# Crystals that contain titanium, calculated Fermi velocity and density

Calculated values of Fermi velocity and density for 10 crystals that contain titanium follow. Method: WC. Program: Quantum ESPRESSO. Mean atomic masses follow from the formulas, not from the calculations.

\begin{tabular}{lrrrr}
\hline
crystal & structure & mean Fermi velocity (×10⁵ m/s) & density (g/cm³) & mean atomic mass (u) \\
\hline
TiSi & Cmmm & 4.3 & 4.4 & 38.0 \\
TiTa & P4/nmm & 3.4 & 11.1 & 114.4 \\
TiRu2Mo & P4/mmm & 4.3 & 10.0 & 86.5 \\
TiTaC2 & P4/mmm & 6.9 & 10.0 & 63.2 \\
TiAl3 & Cmmm & 4.5 & 3.4 & 32.2 \\
Ti2Zn & I4/mmm & 2.8 & 5.7 & 53.7 \\
TiNbSi2 & Cmmm & 4.3 & 5.5 & 49.2 \\
TiPt & CsCl type & 4.0 & 13.0 & 121.5 \\
TiMoC & R3m & 2.6 & 6.9 & 51.9 \\
TiAl & CsCl type & 2.8 & 3.9 & 37.4 \\
\hline
\end{tabular}

Knowing the Fermi velocity says little here about the density. The Fermi velocity ranges from 2.6 ×10⁵ m/s for TiMoC to 6.9 ×10⁵ m/s for TiTaC2.